# Calculated values for crystals that contain iron, elastic constant C33 and formation energy

For 12 crystals that contain iron we calculated the elastic constant C33 and formation energy with MACE-MPA-0, using MACE 0.3.16. The results are collected in the table below.

```
crystal              C33 (GPa)  formation energy (eV/atom)
Fe4Co4CN (P4/mmm)       329.44                        0.07
CrFeNi3Pt3 (P-4m2)      326.87                       -0.18
Nb3Ga2Fe3C2 (P-4m2)     326.04                       -0.14
Mg2Fe3Co3C2 (P-4m2)     296.01                       -0.04
TiVFe2 (P4/mmm)         284.15                       -0.27
Fe3Co3PtW (P-4m2)       272.92                       -0.01
MnFe7Ni5Pt (P4mm)       263.70                       -0.03
Fe2Co2Ni3Pt (P4mm)      256.66                       -0.09
Fe6NiCu (P4/mmm)        188.28                        0.08
V3Fe3Sn2 (P-6m2)        169.23                        0.04
FeSn2 (P4/mmm)          132.68                        0.11
BaFe2SbP (I4mm)         131.36                       -0.50
```

The formation energy spans a range from -0.50 eV/atom for BaFe2SbP up to 0.11 eV/atom for FeSn2. Knowing the elastic constant C33 of a crystal in this set does not tell you much about its formation energy.